For 10 films with (010) faces that contain oxygen, the ionisation energy, electron affinity and band gap were calculated with PBE, using CP2K, and are given in the following table. Structural relaxation preceded the calculations and was carried out with r2SCAN.

| crystal | crystal structure | film | ionisation energy (eV) | electron affinity (eV) | band gap (eV) |
|---|---|---|---|---|---|
| TiGeO4(010) | Cmmm | 6.5 Å | 7.77 | 6.00 | 1.8 |
| NbVO5(010) | Cm | 9.2 Å | 6.82 | 5.13 | 1.7 |
| Au2O3(010) | Fdd2 | 9.6 Å | 6.59 | 6.31 | 0.3 |
| ZrHfO4(010) | Pmmn | 3.5 Å | 6.28 | 2.59 | 3.7 |
| PbSO3(010) | P2_1/m | 5.3 Å | 6.11 | 2.67 | 3.4 |
| Ta2O5(010) | Cmmm | 6.6 Å | 5.55 | 3.68 | 1.9 |
| NaHO(010) | P2_1/m | 8.4 Å | 4.09 | 1.45 | 2.6 |
| La3LuO6(010) | Cm | 3.8 Å | 4.09 | 1.35 | 2.7 |
| Y2O3(010) | Pccn | 18.2 Å | 3.92 | 1.79 | 2.1 |
| ZrO2(010) | P2_1/c | 7.8 Å | 3.69 | 1.55 | 2.1 |

- The largest band gap in the table belongs to ZrHfO4(010), with 3.7 eV, and the smallest to Au2O3(010), with 0.3 eV.
- The electron affinity and the band gap tend to move in opposite directions across the table.
- A counterexample is provided by ZrHfO4(010) and NaHO(010). The electron affinity is 2.59 eV for ZrHfO4(010) and 1.45 eV for NaHO(010), so that of ZrHfO4(010) is larger. The band gap is 3.7 eV for ZrHfO4(010) and 2.6 eV for NaHO(010), so that of ZrHfO4(010) is larger.
- A further exception is PbSO3(010), whose electron affinity of 2.67 eV is larger than the 1.55 eV of ZrO2(010), while its band gap of 3.4 eV is larger than that of ZrO2(010) (2.1 eV).